**Crystals that contain sulfur and their calculated net spin moments per atom**

Table 1 gives calculated values of net spin moments per atom for 8 crystals that contain sulfur. The calculations used HSE03 and were run in the unnamed code. The crystal structures were relaxed beforehand with PBEsol. The column of mean atomic masses is derived from the formulas, not from the calculations.

\begin{tabular}{lrr}
\hline
crystal & mean atomic mass (u) & net moment per atom (μB) \\
\hline
GaMo4S8 (F-43m) & 54.62 & 0.077 \\
LuCrAsS (P4/nmm) & 83.49 & 0.000 \\
YCrAsS (P4/nmm) & 61.97 & 0.000 \\
LaCrAsS (P4/nmm) & 74.47 & 0.000 \\
Mn2ZnS3 (Immm) & 45.24 & 1.667 \\
MnS (rock salt) & 43.50 & 2.477 \\
CeCrAsS (P4/nmm) & 74.77 & 0.000 \\
BaVS3 (P6\_3/mmc) & 56.89 & 0.200 \\
\hline
\end{tabular}

The data show a tendency for the mean atomic mass and the net spin moment per atom to move in opposite directions. A crystal with a higher mean atomic mass mostly has a smaller net spin moment per atom. A counterexample is found in BaVS3 and GaMo4S8. With 56.89 u against 54.62 u, BaVS3 has the higher mean atomic mass. With 0.200 μB against 0.077 μB, its net spin moment per atom is still larger than that of GaMo4S8. The 4 crystals that contain chromium have a mean net spin moment per atom of 0.000 μB. The remaining crystals average 1.105 μB.